Here are calculated substitution energy and density of states near the Fermi level for 15 point defects in crystals that contain platinum. The calculations were done with PBEsol in VASP 6.6.1.

```
crystal,crystal structure,defect,substitution energy (eV),DOS within 0.4 eV of the Fermi level (states/eV per atom)
PtSb2,Pa-3,"Ga-doped, cell of 24 atoms",2.134,0.302
BaPtSi3,I4mm,"Fe-doped, cell of 25 atoms",1.872,0.352
InPt3,Cu3Au type,"Ag-doped, cell of 32 atoms",1.847,0.724
Al4Ni3Pt,Cmmm,"Zn-doped, cell of 32 atoms",1.707,0.349
LaGa2PtIr,Cmme,"Cu-doped, cell of 30 atoms",1.472,0.514
Pt2Si,I4/mmm,"Cu-doped, cell of 24 atoms",1.195,0.278
Zn3Al2Pt3,Pm,"Si-doped, cell of 32 atoms",0.837,0.287
Pt2Bi3Sb,R-3,"Pb-doped, cell of 24 atoms",0.617,0.378
MnFe3Ni2Pt2,Pmmm,"Pd-doped, cell of 32 atoms",0.504,1.112
Pt2SiGe,Pm,"Pd-doped, cell of 32 atoms",-0.004,0.262
La2AuPt3Si4,C2,"Al-doped, cell of 30 atoms",-0.154,0.401
PtBi,NiAs type,"Sb-doped, cell of 32 atoms",-0.323,0.464
PdPtGe,P-62m,"Al-doped, cell of 27 atoms",-0.818,0.266
HgPt3,Cu3Au type,"Ga-doped, cell of 32 atoms",-1.755,0.864
Pt2Si3Sn2C3,P3m1,"N-doped, cell of 40 atoms",-2.812,0.230
```

The highest density of states near the Fermi level in the table belongs to Pd-doped MnFe3Ni2Pt2 (1.112 states/eV per atom), the lowest to N-doped Pt2Si3Sn2C3 (0.230 states/eV per atom). In this set, density of states near the Fermi level and substitution energy do not seem to be related in any clear way.

All defects here are neutral. Their energies refer to exchanging atoms with the pure elements.